Here you will find 14 point defects in crystals that contain titanium with their distance to the site's neighbours and density of states near the Fermi level, each value calculated using PBE as implemented in Quantum ESPRESSO 7.5.

```
crystal     crystal structure                                          defect  mean distance to neighbours (Å)  DOS within 0.4 eV of the Fermi level (states/eV per atom)
Ti3NbC4                  R-3m                       P-doped, cell of 32 atoms                            2.330                                                       0.27
TiAs                 P6_3/mmc                      Sb-doped, cell of 32 atoms                            2.714                                                       0.58
HfTiSi4                  P2/c                      Ta-doped, cell of 24 atoms                            2.739                                                       0.29
TiNb3C2N2                P3m1                                        16.7% Hf                            2.311                                                       0.56
ZrHfTi2N4               I-4m2                       V-doped, cell of 32 atoms                            2.200                                                       0.42
HfTi3N4                P4/mmm                                           25% C                            2.135                                                       0.34
Sr3Ti2NbO9             P4/mmm                      La-doped, cell of 30 atoms                            2.781                                                       0.22
TiPdGe                  P-62m                      Si-doped, cell of 27 atoms                            2.619                                                       0.66
Ti3NbCN3                  R3m                                         16.7% O                            2.217                                                       0.46
Ti2CN                   P-3m1                                        5.56% Hf                            2.216                                                       0.40
Zr2HfTiN4                 R3m                       C-doped, cell of 32 atoms                            2.209                                                       0.34
TiIrO4                   Cmmm                       F-doped, cell of 24 atoms                            2.181                                                       0.35
Ti4C3                    R-3m                      Si-doped, cell of 28 atoms                            2.494                                                       0.68
TiMoN                   I-4m2  25% C, +0.8% biaxial strain in the (001) plane                            2.108                                                       0.70
```

There is no clear trend linking the density of states near the Fermi level to the distance to the site's neighbours in this set. At 0.70 states/eV per atom, TiMoN with 25% C tops the table in density of states near the Fermi level, while La-doped Sr3Ti2NbO9 sits at the bottom with 0.22 states/eV per atom. A mean density of states near the Fermi level of 0.35 states/eV per atom is found for the 4 crystals that contain hafnium, against 0.49 states/eV per atom for the remaining ones.